This memo covers 17 aluminium vacancies. Their outward shift of the neighbours, maximum shift of a host atom and maximum gap near the Fermi level were calculated with the unnamed plane-wave code using PBEsol, and the results are tabulated below.

| crystal | crystal structure | defect | mean outward shift of neighbours (Å) | max. shift of a host atom (Å) | max. gap near the Fermi level (eV) |
|---|---|---|---|---|---|
| Al2O3 | C2/m | Al vacancy (6-fold site), cell of 29 atoms | 0.2 | 0.362 | 4.67 |
| Al2Ga3InAs4P2 | P1 | Al vacancy (site 3 of 4), cell of 23 atoms | −0.2 | 0.363 | 0.88 |
| Al6Sb3AsP2 | Pmm2 | Al vacancy (site 1 of 6), cell of 23 atoms | 0.0 | 0.202 | 0.66 |
| AlIn2SbP2 | Imm2 | Al vacancy, cell of 29 atoms | −0.3 | 0.610 | 0.28 |
| Al3Ga2InAs2P4 | P1 | Al vacancy (site 3 of 3), cell of 35 atoms | −0.2 | 0.583 | 0.84 |
| Sc2AlInO6 | R3 | Al vacancy, cell of 39 atoms | 0.2 | 0.299 | 3.68 |
| AlN | – | Al vacancy, sheet, cell of 31 atoms | 0.1 | 0.089 | 1.88 |
| Al2S3 | R-3c | Al vacancy, cell of 39 atoms | 0.0 | 0.198 | 2.28 |
| LiAl5O8 | Pmna | Al vacancy (site 3 of 3), cell of 27 atoms | 0.2 | 0.249 | 4.35 |
| AlGaIn2As2P2 | Cm | Al vacancy (next to 4 P), cell of 31 atoms | −0.1 | 0.338 | 0.58 |
| Li2AlGaO4 | C2/m | Al vacancy, cell of 31 atoms | 0.2 | 0.190 | 4.56 |
| GaAlN2 | P3m1 | Al vacancy, cell of 35 atoms | 0.2 | 0.244 | 2.16 |
| ScAlN2 | P4/mmm | Al vacancy, cell of 31 atoms | 0.2 | 0.232 | 0.58 |
| Al6Sb3As2P | Pm | Al vacancy (site 5 of 6), cell of 47 atoms | −0.4 | 0.593 | 0.23 |
| Ta3Al3N8 | Pm | Al vacancy (site 3 of 3), cell of 41 atoms | 0.2 | 0.416 | 1.00 |
| Na7Al3O8 | P-1 | Al vacancy (site 1 of 3), cell of 35 atoms | 0.3 | 0.753 | 2.33 |
| Al3SbAsP | Cm | Al vacancy (next to 1 As, 1 P and 2 Sb), cell of 53 atoms | −0.3 | 0.482 | 0.20 |

The data suggest that the maximum gap near the Fermi level is generally larger for crystals with a larger outward shift of the neighbours. The Al vacancy in ScAlN2 and the Al vacancy in Al2S3 are an exception: the outward shift of the neighbours of the Al vacancy in ScAlN2 is larger (0.2 Å against 0.0 Å), but its maximum gap near the Fermi level of 0.58 eV is smaller than that of the Al vacancy in Al2S3 (2.28 eV). The largest maximum gap near the Fermi level belongs to the Al vacancy in Al2O3 (4.67 eV) and the smallest to the Al vacancy in Al3SbAsP (0.20 eV).